Crystals that contain calcium: band gaps

VASP 6.6.1 was used with HSE06 to calculate band gaps. The calculations cover 12 crystals that contain calcium. The table below gives the results. The crystal structures were relaxed beforehand with PBEsol. Unlike the other values, the mean atomic mass requires no calculation. The formula determines it.

| crystal | structure | mean atomic mass (u) | band gap (eV) |
|---|---|---|---|
| Ca3Sb2 | P-3m1 | 72.8 | 0.86 |
| Ca4Sb2Se | P-6m2 | 69.0 | 1.75 |
| SrCaTiPbO6 | I-4 | 47.9 | 3.17 |
| Ca2MgSe3 | Immm | 56.9 | 3.20 |
| CaTiFe2O6 | R3 | 29.6 | 3.29 |
| Sr2CaTi3O9 | P4/mmm | 33.5 | 3.33 |
| Ca3ZrTi2O9 | P-3m1 | 30.1 | 3.86 |
| Ca2RuH6 | Fm-3m | 20.8 | 3.97 |
| CaMgFeH6 | F-43m | 14.0 | 4.06 |
| CaCdC2O6 | R-3 | 27.3 | 5.63 |
| CaMgSi2O6 | R-3 | 21.7 | 7.03 |
| CaMgC2O6 | R-3 | 18.4 | 7.16 |

The mean atomic mass and the band gap mostly move in opposite directions. Where the mean atomic mass is higher, the band gap is usually smaller. Compare CaCdC2O6 with Ca2RuH6. The mean atomic mass is 27.3 u for CaCdC2O6 and 20.8 u for Ca2RuH6, so it is higher for CaCdC2O6. The band gap is 5.63 eV for CaCdC2O6 and 3.97 eV for Ca2RuH6, which is larger for CaCdC2O6.

For CaMgC2O6, the band gap is 7.16 eV. No other crystal in the table reaches this value. At the other end, Ca3Sb2 has the smallest band gap, 0.86 eV. Averaged over the 4 crystals that contain magnesium, the band gap is 5.36 eV. Averaged over the others, it is 3.23 eV. Some of the crystals listed exist only on paper. These calculations cannot show whether all of them can be made.